**Results for single layers: minimum direct gap, mean nearest-neighbour distance and ionisation energy**

For each of 8 single layers, we calculated the minimum direct gap, mean nearest-neighbour distance and ionisation energy with revPBE+D3, using SIESTA 5.4.2, and the results are collected in the table below.

| crystal | minimum direct gap (eV) | mean nearest-neighbour distance (Å) | ionisation energy (eV) |
|---|---|---|---|
| CdBi2Se4 | 1.29 | 2.873 | 5.79 |
| SnS2 | 1.82 | 2.617 | 6.66 |
| As2Te3 | 0.72 | 2.776 | 4.76 |
| Sb2Te3 | 0.93 | 3.069 | 4.95 |
| SrBi2Se4 | 1.59 | 2.979 | 6.12 |
| As2S3 | 1.23 | 2.373 | 5.56 |
| PbBi2Se4 | 1.30 | 2.981 | 5.94 |
| As2Se3 | 0.95 | 2.570 | 5.20 |

Sorted by minimum direct gap, the crystals appear in exactly the order they take when sorted by ionisation energy. There is no exception here. Taking the mean minimum direct gap of the 3 crystals that contain arsenic gives 0.97 eV, and the same mean for all the others gives 1.39 eV.